For 13 films with (10-10) faces the calculated density of states near the Fermi level and mean nearest-neighbour distance are given below. The calculations used PBEsol and were run in Quantum ESPRESSO.

```
crystal	crystal structure	film	DOS within 0.2 eV of the Fermi level (states/eV per atom)	mean nearest-neighbour distance (Å)
La(10-10)	hcp	12.7 Å	1.839	3.59
Sc2In(10-10)	–	9 Å, Sc at the surface	0.990	2.93
LiSc5Al3(10-10)	–	13 Å, Li at the surface	1.142	2.84
MnPdTe2(10-10)	P-3m1	10.7 Å	0.533	2.74
Ni3Te4I2(10-10)	–	10 Å, I at the surface	0.453	2.55
TiPdGe(10-10)	P-62m	18.9 Å	0.515	2.54
Ti4Al2CN(10-10)	P-3m1	5.2 Å	0.807	2.20
HfWN2(10-10)	P-3m1	7.6 Å	0.286	2.13
ZrTa2C3(10-10)	P-3m1	11.0 Å	0.286	2.11
YSc2N3(10-10)	P-3m1	8.5 Å	0.359	2.09
TiTa2C3(10-10)	P-3m1	8.1 Å	0.382	2.05
Ta2NbN3(10-10)	–	9 Å, N at the surface	0.498	2.03
TiN(10-10)	NiAs type	5.0 Å	0.390	2.01
```

There is a tendency for mean nearest-neighbour distance and density of states near the Fermi level to go up together, with some exceptions. For HfWN2(10-10) and Ta2NbN3(10-10) the order is different: HfWN2(10-10) has the larger mean nearest-neighbour distance (2.13 Å versus 2.03 Å), while its density of states near the Fermi level (0.286 states/eV per atom) is lower than that of Ta2NbN3(10-10) (0.498 states/eV per atom).